# Point defects in crystals that contain zinc: defect formation energy and maximum gap near the Fermi level

This section treats 10 point defects in crystals that contain zinc. The table gives their defect formation energy and maximum gap near the Fermi level, each computed with LDA in SIESTA.

```json
[
  {"crystal": "Zn4SeS3", "crystal structure": "P3m1", "defect": "S vacancy (site 2 of 3), cell of 31 atoms", "defect formation energy (eV)": 4.57, "max. gap near the Fermi level (eV)": 1.18},
  {"crystal": "CdZnS2", "crystal structure": "R3m", "defect": "Cd vacancy, cell of 27 atoms", "defect formation energy (eV)": 3.61, "max. gap near the Fermi level (eV)": 1.54},
  {"crystal": "ZnSe", "crystal structure": "wurtzite", "defect": "Zn vacancy, +2% biaxial strain in the (0001) plane, cell of 35 atoms", "defect formation energy (eV)": 2.29, "max. gap near the Fermi level (eV)": 1.16},
  {"crystal": "ZnCd3Se4", "crystal structure": "P-43m", "defect": "Zn interstitial, cell of 33 atoms", "defect formation energy (eV)": 2.00, "max. gap near the Fermi level (eV)": 0.78},
  {"crystal": "MgZnCd4Se6", "crystal structure": "Pm", "defect": "H interstitial, cell of 25 atoms", "defect formation energy (eV)": 1.78, "max. gap near the Fermi level (eV)": 0.91},
  {"crystal": "ZnS", "crystal structure": "zinc blende", "defect": "O interstitial, cell of 33 atoms", "defect formation energy (eV)": -0.03, "max. gap near the Fermi level (eV)": 2.14},
  {"crystal": "Zn3CdHg2Te6", "crystal structure": "P3m1", "defect": "Cd-on-Hg antisite (site 2 of 2), cell of 36 atoms", "defect formation energy (eV)": -0.32, "max. gap near the Fermi level (eV)": 0.25},
  {"crystal": "ZnBeSe2", "crystal structure": "P3m1", "defect": "Be-on-Zn antisite, cell of 36 atoms", "defect formation energy (eV)": -0.46, "max. gap near the Fermi level (eV)": 2.49},
  {"crystal": "LiZnPS4", "crystal structure": "I-4", "defect": "Li interstitial, cell of 36 atoms", "defect formation energy (eV)": -0.56, "max. gap near the Fermi level (eV)": 2.27},
  {"crystal": "MgZn2CdO4", "crystal structure": "P3m1", "defect": "Zn-on-Cd antisite, cell of 32 atoms", "defect formation energy (eV)": -1.24, "max. gap near the Fermi level (eV)": 0.79}
]
```

Knowing the defect formation energy of a crystal in this table tells little about its maximum gap near the Fermi level. The Be-on-Zn antisite in ZnBeSe2 shows the largest maximum gap near the Fermi level in the table (2.49 eV), while the Cd-on-Hg antisite in Zn3CdHg2Te6 shows the smallest (0.25 eV). Averaged over the 5 crystals that contain cadmium, the maximum gap near the Fermi level is 0.85 eV. For the rest of the table it is 1.85 eV.